## Calculated mean nearest-neighbour distance, shear modulus, bulk modulus and maximum zone-centre phonon frequency without LO shift of crystals that contain silicon

For 15 crystals that contain silicon, the table gives the mean nearest-neighbour distance, shear modulus, bulk modulus and maximum zone-centre phonon frequency without LO shift. These are calculated values, obtained with PBE in the unnamed plane-wave code.

```
crystal,mean nearest-neighbour distance (Å),shear modulus (GPa),bulk modulus (GPa),"max. phonon at Γ, no LO shift (cm⁻¹)"
La2FeCoSi2 (P-4m2),2.57,40,56,366.9
Si4Ge5Sn (I-4m2),2.46,49,67,384.5
Hf2Si2PBr (P4mm),2.66,56,80,329.6
CaZrSi2 (Amm2),2.65,61,87,375.2
HfSiN2O (P2_1),1.75,42,92,932.1
ZrTiSi2Ge2 (F222),2.65,92,122,371.2
MgSiN2 (P3m1),1.79,81,148,1024.4
NiPdSi2 (P2_1/m),2.35,66,159,380.0
SiGe5N8 (I-4),1.82,106,193,843.3
SiGeSn2O8 (Cmm2),1.89,110,194,783.4
Si4GeC5 (P3m1),1.90,176,205,897.8
WMoSi4 (Cmmm),2.61,185,212,430.9
MoSiC2 (P3m1),1.94,102,212,759.6
W3MoSi8 (Cmmm),2.61,187,215,433.2
VCo2Si (Heusler),2.46,92,221,307.9
```

The highest maximum zone-centre phonon frequency without LO shift in the table belongs to MgSiN2, at 1024.4 cm⁻¹. At the other end, VCo2Si has the lowest maximum zone-centre phonon frequency without LO shift, at 307.9 cm⁻¹. Looking down the table, you will see that a lower maximum zone-centre phonon frequency without LO shift mostly comes with a larger mean nearest-neighbour distance, although not in every case. A case that breaks the pattern is CaZrSi2. Its mean nearest-neighbour distance of 2.65 Å is larger than the 2.46 Å of VCo2Si, and yet its maximum zone-centre phonon frequency without LO shift, at 375.2 cm⁻¹, is higher than the 307.9 cm⁻¹ of VCo2Si. For the 3 entries that contain nitrogen, the maximum zone-centre phonon frequency without LO shift averages 933.3 cm⁻¹. For all other entries the average is 485.0 cm⁻¹.